Calculated mean nearest-neighbour distance and density of crystals of space group P4/mmm that contain oxygen

For 11 crystals of space group P4/mmm that contain oxygen, the table gives the mean nearest-neighbour distance and density as we calculate them with MACE-MPA-0+D3(BJ), using MACE. The formula alone gives the mean atomic mass, so this column is not a calculated result.

| crystal | mean atomic mass (u) | mean nearest-neighbour distance (Å) | density (g/cm³) |
|---|---|---|---|
| Ca2TiGeO6 | 29.7 | 2.04 | 4.45 |
| Ca2TiSnO6 | 34.3 | 2.12 | 4.61 |
| Li2TaNbO6 | 38.4 | 2.11 | 5.13 |
| KScSn2O6 | 41.7 | 2.16 | 5.37 |
| BaSrTi2O6 | 41.7 | 2.14 | 5.56 |
| BaSrZr2O6 | 50.3 | 2.27 | 5.63 |
| NaZr2BiO6 | 51.0 | 2.23 | 5.96 |
| La2ZnSnO6 | 55.8 | 2.14 | 7.14 |
| La2ZnPbO6 | 64.6 | 2.16 | 7.77 |
| YBi2BrO4 | 81.3 | 2.41 | 7.84 |
| BaSrHf2O6 | 67.8 | 2.24 | 7.87 |

Crystals with a higher density mostly have a higher mean atomic mass as well. BaSrHf2O6 and YBi2BrO4 go against this tendency. The density of BaSrHf2O6 is higher (7.87 g/cm³ against 7.84 g/cm³), yet its mean atomic mass is lower (67.8 u against 81.3 u). The density ranges from 4.45 g/cm³ for Ca2TiGeO6 to 7.87 g/cm³ for BaSrHf2O6.